For 9 crystals of three elements, the densities of states near the Fermi level were calculated with PBEsol using VASP, and the results are collected in the table below. Before these calculations, all structures had been relaxed with r2SCAN. Note on the mean atomic mass: it follows from the composition and is not an output of the calculations.

| crystal | mean atomic mass (u) | DOS within 0.2 eV of the Fermi level (states/eV per atom) |
|---|---|---|
| GeSnPb6 (P-42m) | 179.32 | 0.26 |
| CdPbTe2 (R-3m) | 143.70 | 0.11 |
| PtIrSi2 (Pmn2_1) | 110.87 | 0.13 |
| ZrW2N3 (I4/mmm) | 83.49 | 0.50 |
| NiPtSi2 (Pmc2_1) | 77.49 | 0.26 |
| Al2Cu5Ag (R-3m) | 59.95 | 0.27 |
| NbOsO4 (Cmmm) | 57.86 | 0.55 |
| Ti2SiGe3 (C2) | 56.95 | 0.37 |
| Nb4V2C3 (C2/m) | 56.62 | 0.57 |

On the whole, the mean atomic mass tends to fall as the density of states near the Fermi level rises. Compare ZrW2N3 with Al2Cu5Ag: the former has the higher density of states near the Fermi level, at 0.50 states/eV per atom against 0.27 states/eV per atom, but its mean atomic mass of 83.49 u is higher than the 59.95 u of Al2Cu5Ag. Of the crystals listed, Nb4V2C3 has the highest density of states near the Fermi level (0.57 states/eV per atom) and CdPbTe2 the lowest (0.11 states/eV per atom).